## Table of degree of spin polarisation near the Fermi level, density and mean nearest-neighbour distance: crystals of space group R-3m

For 7 crystals of space group R-3m, the degree of spin polarisation near the Fermi level, density and mean nearest-neighbour distance were calculated with PBEsol, using VASP 6.6.1. The values are collected below. The column for mean atomic mass is taken from the formula alone.

| crystal | mean atomic mass (u) | degree of spin polarisation (%) | density (g/cm³) | mean nearest-neighbour distance (Å) |
|---|---|---|---|---|
| Ni3Au | 93.26 | 75.32 | 12.517 | 2.472 |
| CoNiPt4Ru2 | 137.51 | 18.52 | 16.448 | 2.545 |
| Mn2PF | 39.96 | 29.99 | 4.989 | 2.339 |
| Fe2Co3Pd3 | 75.97 | 71.47 | 10.103 | 2.423 |
| CoCu | 61.24 | 64.80 | 9.364 | 2.458 |
| Co2RhRu | 80.46 | 14.85 | 11.132 | 2.541 |
| Hf2Cr3CN4 | 58.10 | 40.20 | 9.815 | 2.124 |

Crystals with a larger mean nearest-neighbour distance mostly have a higher mean atomic mass as well, though not in every case. This does not hold for Mn2PF against Hf2Cr3CN4. With 2.339 Å its mean nearest-neighbour distance is larger than the 2.124 Å of Hf2Cr3CN4, but its mean atomic mass is lower: 39.96 u compared with 58.10 u.